We compute the maximum zone-centre phonon frequency without LO shift, bulk modulus and mean nearest-neighbour distance of 12 crystals that contain lead with PBEsol, using SIESTA, and collect the results in the table below.

```
crystal	structure	max. phonon at Γ, no LO shift (cm⁻¹)	bulk modulus (GPa)	mean nearest-neighbour distance (Å)
Li3Pb	Fm-3m	360.26	27.40	2.876
BaPb2As2	P-3m1	133.76	36.79	3.010
Li2CdPb	Heusler	328.79	39.63	2.920
Mg2Pb	antifluorite	227.50	40.66	2.970
Pb2SeS	R-3m	190.83	56.73	3.001
MgPbSeS	R3m	235.29	61.79	2.780
Si5Pb	P3m1	475.46	70.61	2.406
PbSb2O6	P-31m	623.71	104.30	2.099
ZnNi2Pb	Heusler	183.90	147.59	2.644
SrSn2PbO6	P4/mmm	736.71	150.63	2.215
BaGe2PbO6	Fm-3m	693.22	154.64	2.114
SrZr2PbO6	Fm-3m	847.78	168.73	2.241
```

A larger mean nearest-neighbour distance mostly goes with a lower bulk modulus in this set. Pb2SeS and Li3Pb illustrate a departure: the mean nearest-neighbour distance is 3.001 Å for Pb2SeS and 2.876 Å for Li3Pb, but the bulk modulus of Pb2SeS (56.73 GPa) is higher than that of Li3Pb (27.40 GPa). Of all entries, SrZr2PbO6 shows the highest bulk modulus, at 168.73 GPa, while Li3Pb shows the lowest bulk modulus, at 27.40 GPa. These calculations do not show whether all of these crystals can be made, and some of them exist only on paper.